In this exercise we examine 7 crystals that contain strontium. The table reports their effective electron mass and band gap, each calculated with PBEsol as implemented in VASP 6.6.1.

| crystal | electron mass (mₑ) | band gap (eV) |
|---|---|---|
| Sr3HfGeO7 (I4mm) | 0.5 | 2.7 |
| Sr3ZrHf2O9 (P-3m1) | 0.5 | 3.5 |
| Sr2BIN2 (R-3m) | 0.4 | 2.4 |
| CsSrBr3 (Cm) | 0.4 | 4.2 |
| SrAl2SnO6 (R32) | 0.3 | 0.7 |
| Sr2ZrPbO6 (P4mm) | 0.2 | 0.9 |
| SrCdSbF (P4/nmm) | 0.2 | 0.7 |

A larger effective electron mass is generally accompanied by a larger band gap in this table. The tendency does not hold in every case. Compare Sr3HfGeO7 and CsSrBr3: the former has the larger effective electron mass (0.5 mₑ against 0.4 mₑ), but its band gap is smaller (2.7 eV against 4.2 eV).

As a rule, PBEsol underestimates band gaps in comparison with measurement.